**Computed maximum shift of a host atom and defect formation energy for hydrogen interstitials**

For 11 hydrogen interstitials I computed the maximum shift of a host atom and defect formation energy with PBEsol. The calculations were carried out in VASP, and the table summarizes the results.

| crystal | crystal structure | defect | max. shift of a host atom (Å) | defect formation energy (eV) |
|---|---|---|---|---|
| Zr2HfNbO8 | I-42m | H interstitial, cell of 25 atoms | 0.69 | 0.4 |
| Si2GeSn | Pmm2 | H interstitial, cell of 25 atoms | 0.58 | 0.9 |
| Ba2HfTiO6 | Amm2 | H interstitial, cell of 31 atoms | 0.41 | 1.2 |
| CdAuSn2 | P-3m1 | H interstitial, cell of 37 atoms | 0.23 | 0.6 |
| MgS | rock salt | H interstitial, cell of 33 atoms | 0.19 | 2.8 |
| Si | Ia-3 | H interstitial, cell of 33 atoms | 0.14 | 0.5 |
| NaAg2 | cubic Laves | H interstitial, cell of 25 atoms | 0.09 | 0.4 |
| AlAgO2 | P6_3/mmc | H interstitial, cell of 33 atoms | 0.09 | 1.3 |
| GaInCu2O4 | P-3m1 | H interstitial, cell of 33 atoms | 0.09 | 0.6 |
| Ti3Sb | Pm-3n | H interstitial, cell of 33 atoms | 0.05 | -0.7 |
| ReB2 | P6_3/mmc | H interstitial, cell of 25 atoms | 0.03 | 1.0 |

The maximum shifts of a host atom and defect formation energies in the table do not vary together in any evident manner.

Each defect is treated as neutral, and atoms exchanged in forming it are referred to the pure elements.